Calculations with MACE-MPA-0 in MACE 0.3.16 were carried out for 11 crystals that contain iridium. The table gives the resulting bulk modulus, Debye temperature and maximum zone-centre phonon frequency without LO shift. The mean atomic mass is not a product of the calculations. It is fixed by the chemical formula. These results do not indicate whether every crystal listed can be prepared, and some are purely hypothetical.

| crystal | bulk modulus (GPa) | elastic Debye temperature (K) | mean atomic mass (u) | max. phonon at Γ, no LO shift (cm⁻¹) |
|---|---|---|---|---|
| TaIr2Mo5 (P-4m2) | 256 | 322.6 | 131 | 211.67 |
| CoIrRu2 (P3m1) | 310 | 483.7 | 113 | 237.81 |
| TiAlIr2 (P4/mmm) | 261 | 368.0 | 115 | 293.10 |
| Ir2P (antifluorite) | 284 | 372.1 | 138 | 299.33 |
| Ir3RuSi3Ge (R3) | 297 | 395.4 | 104 | 337.93 |
| NbAl5Ir2 (I4/mmm) | 151 | 441.1 | 77 | 344.28 |
| IrRuSi2 (P2_1) | 281 | 454.0 | 87 | 370.44 |
| PtIrSiGe (Pmn2_1) | 191 | 317.6 | 122 | 376.42 |
| CoIrSi2 (P2_1) | 268 | 467.1 | 77 | 408.75 |
| TiIrO4 (Cmmm) | 207 | 460.1 | 51 | 664.13 |
| NbRhIr2O8 (Imm2) | 233 | 397.5 | 59 | 709.12 |

In most cases, a crystal with a higher mean atomic mass has a lower maximum zone-centre phonon frequency without LO shift. Comparing PtIrSiGe with Ir3RuSi3Ge gives a counterexample. The mean atomic mass is higher for PtIrSiGe (122 u against 104 u), while the maximum zone-centre phonon frequency without LO shift is higher (376.42 cm⁻¹ against 337.93 cm⁻¹). NbRhIr2O8 shows the highest maximum zone-centre phonon frequency without LO shift, 709.12 cm⁻¹, whereas TaIr2Mo5 shows the lowest, 211.67 cm⁻¹.